Poisson's ratio and elastic constant C44 for a set of crystals of space group P6_3/mmc

Listed below are 7 crystals of space group P6_3/mmc with their Poisson's ratio and elastic constant C44. The values were calculated in the unnamed code at the r2SCAN+rVV10 level.

| crystal | Poisson's ratio | C44 (GPa) |
|---|---|---|
| GaP | 0.3028 | 2.44 |
| Pb3BPO3 | 0.3011 | 17.27 |
| WB2 | 0.2173 | 244.48 |
| MoB2 | 0.1996 | 235.01 |
| TaB2 | 0.1736 | 267.03 |
| CrB2 | 0.1660 | 251.03 |
| VB2 | 0.1583 | 252.78 |

- Where the Poisson's ratio was higher, the elastic constant C44 was usually lower.
- One counterexample was WB2, whose Poisson's ratio of 0.2173 was higher than that of MoB2, at 0.1996. Its elastic constant C44, 244.48 GPa, was nevertheless higher than the 235.01 GPa found for MoB2.
- The elastic constant C44 showed no steady trend down the group in the series CrB2 251.03 GPa, MoB2 235.01 GPa, WB2 244.48 GPa.
- No crystal in the table had an elastic constant C44 above that of TaB2, which was 267.03 GPa, or below that of GaP, which was 2.44 GPa.